Here we report calculated transverse speed of sound and density for 9 crystals that contain copper. All values come from PET-OMAD-S calculations run in UPET.

\begin{tabular}{lrr}
\hline
crystal & transverse speed of sound (km/s) & density (g/cm³) \\
\hline
Cu6RhIr (P-6m2) & 2.001 & 11.7 \\
Cu4AuSn (C2) & 1.696 & 11.3 \\
Zn3Cu7Au2 (P321) & 1.800 & 11.1 \\
CuAu3Sn4 (C2/m) & 1.519 & 10.9 \\
Cd8Cu3Pt (Pm-3m) & 1.307 & 8.9 \\
AlCuAg (C2/m) & 2.331 & 7.7 \\
CdCuAgGeTe4 (I-4) & 1.645 & 6.1 \\
CuAg3I4 (P-43m) & 1.109 & 5.8 \\
CuPN2 (I-42d) & 4.245 & 5.4 \\
\hline
\end{tabular}

The transverse speed of sound is highest for CuPN2 (4.245 km/s) and lowest for CuAg3I4 (1.109 km/s). In this table, the transverse speed of sound shows no clear dependence on the density.